Calculated electron affinity, ionisation energy and band gap for single layers

Using GPAW with revPBE, the electron affinity, ionisation energy and band gap were calculated for 8 single layers. The table below shows what came out. The atomic positions and cell shapes come from an earlier relaxation with PBE+D3(BJ).

```
crystal    electron affinity (eV)  ionisation energy (eV)  band gap (eV)
ZrSnS4                        6.2                   6.429           0.23
ZrSeS                         5.5                   6.396           0.85
HfTiN2Cl2                     5.3                   6.328           1.06
ZrHf3S8                       5.1                   6.294           1.20
Hf2TiSnS8                     5.6                   6.240           0.60
MoS2                          4.1                   5.866           1.77
WMoSe4                        3.6                   5.073           1.52
WSe2                          3.3                   4.959           1.65
```

The band gap spans a range from 0.23 eV for ZrSnS4 up to 1.77 eV for MoS2. These are the smallest and largest values in the table. In this table, a larger band gap mostly comes with a smaller electron affinity. We should read this as a tendency, since not every pair of crystals follows it. We can see an exception when we compare MoS2 with WMoSe4. MoS2 has the larger band gap (1.77 eV against 1.52 eV), and yet its electron affinity of 4.1 eV is larger than the 3.6 eV of WMoSe4. The 3 crystals that contain zirconium have a mean band gap of 0.76 eV, while the rest have a mean of 1.32 eV.